**Formation energy, minimum direct gap and density, computed for crystals that contain gallium**

This table covers 12 crystals that contain gallium. Their formation energy, minimum direct gap and density were calculated with r2SCAN using the unnamed plane-wave code.

\begin{tabular}{lrrr}
\hline
crystal & formation energy (eV/atom) & minimum direct gap (eV) & density (g/cm³) \\
\hline
AlGaIn2N4 (P3m1) & -0.5131 & 1.006 & 6.019 \\
Al2GaIn3N6 (Cm) & -0.5832 & 1.039 & 5.838 \\
AlGaIn2Se6 (Cm) & -0.7013 & 1.249 & 5.393 \\
Al2GaInN4 (P-42m) & -0.9327 & 2.368 & 5.171 \\
AlGa3AsPN2 (Cm) & -0.4743 & 0.437 & 4.920 \\
GaIn2AsP2 (Cc) & -0.4071 & 0.969 & 4.908 \\
Al4GaSb5 (R3m) & -0.2610 & 0.999 & 4.450 \\
Ga4In3P7 (R3m) & -0.4210 & 1.203 & 4.414 \\
Mg2GaAgSe4 (I-42m) & -1.0010 & 2.000 & 4.398 \\
AlGa2In3P6 (C2) & -0.4645 & 1.655 & 4.206 \\
Al2GaInP4 (P3m1) & -0.5665 & 1.533 & 3.464 \\
ScGaP2O8 (P-4) & -2.6483 & 5.718 & 2.481 \\
\hline
\end{tabular}

The minimum direct gap ranges from 0.437 eV for AlGa3AsPN2 to 5.718 eV for ScGaP2O8. A higher formation energy goes, on the whole, with a smaller minimum direct gap. Against the trend, AlGa2In3P6 combines a higher formation energy than Al2GaIn3N6 (-0.4645 eV/atom versus -0.5832 eV/atom) with a larger minimum direct gap (1.655 eV versus 1.039 eV). A further exception is Al4GaSb5: its formation energy of -0.2610 eV/atom is higher than the -0.4743 eV/atom of AlGa3AsPN2, yet its minimum direct gap of 0.999 eV is larger than that of AlGa3AsPN2 (0.437 eV). Split by whether they contain aluminium, the crystals give mean minimum direct gaps of 1.286 eV for the 8 that do and 2.473 eV for the others.